## Calculated mean nearest-neighbour distance and band gap of crystals that contain yttrium

This table lists the mean nearest-neighbour distance and band gap of 8 crystals that contain yttrium, which I calculated with HISS in the unnamed plane-wave code. The mean atomic mass is not a result of the calculations. It follows directly from each formula.

```json
[
  {"crystal": "YScO3", "structure": "Pnma", "mean nearest-neighbour distance (Å)": 2.109, "band gap (eV)": 7.310, "mean atomic mass (u)": 36.4},
  {"crystal": "Y2O3", "structure": "P-3m1", "mean nearest-neighbour distance (Å)": 2.260, "band gap (eV)": 6.565, "mean atomic mass (u)": 45.2},
  {"crystal": "Y2Sc2InN5", "structure": "C2/m", "mean nearest-neighbour distance (Å)": 2.263, "band gap (eV)": 2.309, "mean atomic mass (u)": 45.3},
  {"crystal": "YTe", "structure": "WC type", "mean nearest-neighbour distance (Å)": 3.107, "band gap (eV)": 0.000, "mean atomic mass (u)": 108.3},
  {"crystal": "Y2C", "structure": "R-3m", "mean nearest-neighbour distance (Å)": 2.487, "band gap (eV)": 0.000, "mean atomic mass (u)": 63.3},
  {"crystal": "Y3Zn2Pd", "structure": "P4/mmm", "mean nearest-neighbour distance (Å)": 3.062, "band gap (eV)": 0.000, "mean atomic mass (u)": 84.0},
  {"crystal": "Y3Zn2Ag", "structure": "P4/mmm", "mean nearest-neighbour distance (Å)": 3.111, "band gap (eV)": 0.000, "mean atomic mass (u)": 84.2},
  {"crystal": "Y3Zn2Cu", "structure": "P4/mmm", "mean nearest-neighbour distance (Å)": 3.064, "band gap (eV)": 0.000, "mean atomic mass (u)": 76.8}
]
```

Most crystals with a larger mean nearest-neighbour distance also come out with a higher mean atomic mass. Y3Zn2Ag has a larger mean nearest-neighbour distance than YTe (3.111 Å against 3.107 Å), yet its mean atomic mass is lower (84.2 u against 108.3 u).